## Band gaps of crystals that contain scandium

The table lists the band gaps of 10 crystals that contain scandium, calculated with r2SCANh in the unnamed code. Structures come from an earlier relaxation with PBEsol. Mean atomic masses are given for reference and follow from the formulae.

| crystal | mean atomic mass (u) | band gap (eV) |
|---|---|---|
| ScGeSbSe4 (I-4m2) | 79 | 0.4 |
| ScInO3 (R-3c) | 42 | 3.3 |
| ScNiSb (half-Heusler) | 75 | 0.7 |
| ScBiO3 (R-3c) | 60 | 3.0 |
| ScPdSb (half-Heusler) | 91 | 0.7 |
| Y2ScGaN4 (R-3m) | 44 | 1.6 |
| YScGaInN4 (R3m) | 47 | 2.1 |
| ScAl2Ga3As6 (P31m) | 63 | 1.8 |
| Sc2AlGa3As6 (P31m) | 65 | 1.8 |
| YScO3 (R-3c) | 36 | 5.3 |

As a tendency, a larger band gap goes with a lower mean atomic mass. ScBiO3 and Y2ScGaN4 run against this: ScBiO3 has the larger band gap (3.0 eV against 1.6 eV), yet its mean atomic mass is higher, 60 u against 44 u. Of all the entries, YScO3 has the largest band gap, at 5.3 eV. The smallest band gap, 0.4 eV, is found for ScGeSbSe4. The 3 crystals that contain oxygen have a mean band gap of 3.9 eV, against 1.3 eV for the others.